Here 11 crystals that contain indium are set side by side by their density, mean nearest-neighbour distance and band gap. Every value was computed with r2SCAN using the unnamed code.

| crystal | density (g/cm³) | mean nearest-neighbour distance (Å) | band gap (eV) |
|---|---|---|---|
| Sc3InN4 (Pmm2) | 4.6 | 2.139 | 1.8 |
| In2SbP (R3m) | 5.2 | 2.633 | 0.0 |
| ScInN2 (P-6m2) | 5.5 | 2.157 | 0.6 |
| YInCdO4 (R3m) | 6.0 | 2.188 | 1.4 |
| GaInO3 (R3m) | 6.7 | 1.987 | 2.1 |
| YIn3O6 (Pc) | 6.9 | 2.154 | 2.5 |
| V5In (Cmmm) | 7.1 | 2.508 | 0.0 |
| ZrIn (P4/nmm) | 7.4 | 3.017 | 0.0 |
| YIn3N4 (Cmmm) | 7.7 | 2.333 | 0.3 |
| In4CuPd (P4/mmm) | 8.2 | 2.739 | 0.0 |
| In3Cu2Ag2Sn (Pmm2) | 8.6 | 2.700 | 0.0 |

As a rule, crystals with a larger band gap here have a smaller mean nearest-neighbour distance, though the pattern is not without exceptions. The comparison between YInCdO4 and ScInN2 breaks the pattern. The band gap is 1.4 eV for YInCdO4 and 0.6 eV for ScInN2, but the mean nearest-neighbour distance of YInCdO4, 2.188 Å, is larger than the 2.157 Å found for ScInN2. Taken as a group, the 3 crystals that contain oxygen reach an average band gap of 2.0 eV, whereas the rest average 0.3 eV.